## Computed values: volume per atom, density of states near the Fermi level and Fermi velocity of crystals of space group R-3m

The table covers 7 crystals of space group R-3m. Its columns give the volume per atom, density of states near the Fermi level and Fermi velocity. Every value comes from a calculation with r2SCAN+rVV10 in VASP 6.6.1.

| crystal | volume per atom (Å³) | DOS within 0.2 eV of the Fermi level (states/eV per atom) | mean Fermi velocity (×10⁵ m/s) |
|---|---|---|---|
| TaO2 | 12.1 | 0.801 | 2.8 |
| HgAsSe2 | 22.8 | 0.439 | 7.7 |
| Ca2N | 23.8 | 0.267 | 5.2 |
| Y2B | 25.6 | 1.756 | 1.6 |
| Sr2N | 29.5 | 0.294 | 5.1 |
| Y2Si | 29.8 | 0.844 | 2.8 |
| Ba2N | 34.7 | 0.531 | 3.1 |

- The density of states near the Fermi level ranges from 0.267 states/eV per atom for Ca2N to 1.756 states/eV per atom for Y2B.
- In most pairs of crystals, the one with the higher density of states near the Fermi level has the lower Fermi velocity.
- HgAsSe2 is an exception. Its density of states near the Fermi level is higher than that of Ca2N, 0.439 states/eV per atom against 0.267 states/eV per atom. Yet its Fermi velocity is higher, 7.7 ×10⁵ m/s against 5.2 ×10⁵ m/s.
- 3 crystals in the table contain nitrogen. Their mean density of states near the Fermi level is 0.364 states/eV per atom. The others average 0.960 states/eV per atom.